**Table of mean nearest-neighbour distance and density for crystals that contain cadmium**

We calculated the mean nearest-neighbour distance and density of 13 crystals that contain cadmium with rev-vdW-DF2, using VASP, and collected the results in the table below. The mean atomic mass column is derived from the formula alone and is not part of the computed results.

| crystal | mean nearest-neighbour distance (Å) | density (g/cm³) | mean atomic mass (u) |
|---|---|---|---|
| CdGe2SnTe5 (P3m1) | 2.9466 | 6.52 | 113 |
| CdSnTeSe (Pm) | 2.9019 | 6.50 | 109 |
| MgCdSn2Se4 (P2/m) | 2.8586 | 5.77 | 86 |
| HgCdTe2 (P3m1) | 2.8490 | 6.61 | 142 |
| CdPbSeS (Amm2) | 2.7501 | 7.10 | 108 |
| CdPbSe2 (Pmn2_1) | 2.7483 | 7.23 | 119 |
| Cd3HgSe4 (Cm) | 2.6680 | 6.03 | 107 |
| CdSiAsI (P3m1) | 2.6434 | 4.53 | 86 |
| Hf2CdGeCl12 (R-3m) | 2.4861 | 2.90 | 60 |
| CdGeS2 (I4/mcm) | 2.4495 | 3.99 | 62 |
| CdSn5O6 (Cmm2) | 2.2056 | 6.40 | 67 |
| CdGe2SnO4 (I4mm) | 2.0952 | 5.81 | 55 |
| Ga2CdSnO6 (P-3m1) | 1.9749 | 6.24 | 47 |

For the mean nearest-neighbour distance, the range runs from 1.9749 Å for Ga2CdSnO6 up to 2.9466 Å for CdGe2SnTe5. There is a tendency for a larger mean nearest-neighbour distance to come with a higher mean atomic mass, with some exceptions. One exception is MgCdSn2Se4 compared with CdPbSe2: MgCdSn2Se4 has the larger mean nearest-neighbour distance of the two (2.8586 Å against 2.7483 Å), yet its mean atomic mass is lower (86 u against 119 u). The same happens with CdGe2SnTe5 and HgCdTe2. The mean nearest-neighbour distance of CdGe2SnTe5, at 2.9466 Å, is larger than the 2.8490 Å of HgCdTe2, but the mean atomic mass of CdGe2SnTe5 is lower, at 113 u against 142 u.